Here we collect the density and volume per atom of 11 crystals that contain molybdenum. The values come from calculations with SevenNet-l3i5, run in SevenNet 0.13.0. The column for mean atomic mass does not come from the calculations. It is taken from the formula.

```json
[
  {"crystal": "Al3WMo2O12 (C2/m)", "mean atomic mass (u)": 36, "density (g/cm³)": 5.738, "volume per atom (Å³)": 10.4},
  {"crystal": "Mo2C (Pbcn)", "mean atomic mass (u)": 68, "density (g/cm³)": 8.946, "volume per atom (Å³)": 12.6},
  {"crystal": "Cr2MoSi6 (C222)", "mean atomic mass (u)": 41, "density (g/cm³)": 5.433, "volume per atom (Å³)": 12.5},
  {"crystal": "TaMo3As4 (P-6m2)", "mean atomic mass (u)": 96, "density (g/cm³)": 9.497, "volume per atom (Å³)": 16.8},
  {"crystal": "Zr6HfMoO16 (I222)", "mean atomic mass (u)": 45, "density (g/cm³)": 5.089, "volume per atom (Å³)": 14.7},
  {"crystal": "Hf2Ti3Mo3N8 (Pm)", "mean atomic mass (u)": 56, "density (g/cm³)": 8.665, "volume per atom (Å³)": 10.8},
  {"crystal": "Co7Mo6 (R-3m)", "mean atomic mass (u)": 76, "density (g/cm³)": 9.880, "volume per atom (Å³)": 12.8},
  {"crystal": "ZrMoN2 (Pnnm)", "mean atomic mass (u)": 54, "density (g/cm³)": 7.884, "volume per atom (Å³)": 11.3},
  {"crystal": "Zr2Mo2C3N (R-3m)", "mean atomic mass (u)": 53, "density (g/cm³)": 7.521, "volume per atom (Å³)": 11.7},
  {"crystal": "Al2Mo (I4_1/amd)", "mean atomic mass (u)": 50, "density (g/cm³)": 5.425, "volume per atom (Å³)": 15.3},
  {"crystal": "TaW2MoCN3 (P3m1)", "mean atomic mass (u)": 87, "density (g/cm³)": 13.782, "volume per atom (Å³)": 10.5}
]
```

In this set, the mean atomic mass does not follow the volume per atom in any clear way. Al3WMo2O12 and TaW2MoCN3 have nearly the same volume per atom, 10.4 Å³ and 10.5 Å³. Their mean atomic mass differs clearly: 36 u against 87 u.